### Crystals of space group P-6: elastic constant C13, elastic constant C33 and volume per atom

Listed below are the elastic constant C13, elastic constant C33 and volume per atom of 9 crystals of space group P-6. All values were obtained from calculations with SevenNet-0 in SevenNet.

```
crystal      C13 (GPa)  C33 (GPa)  volume per atom (Å³)
Ba2CuSe3            16         54                 39.83
LaSmCl6             30         66                 26.36
Ti6GaBSb           118        164                 16.09
Zr3Co3SiGe2        137        202                 15.43
Ti3Ir3Si2Ge        170        227                 15.02
Ti3Co3Si2Ge        145        230                 13.22
Ta3Co3SiGe2        168        235                 13.97
Hf3Ge3N8            96        255                 14.90
Hf3TaW2N6          200        474                 11.68
```

Crystals with a higher elastic constant C33 mostly have a smaller volume per atom. This does not hold for Hf3Ge3N8 and Ti3Co3Si2Ge. The elastic constant C33 of Hf3Ge3N8 is higher (255 GPa against 230 GPa), but its volume per atom is larger (14.90 Å³ against 13.22 Å³).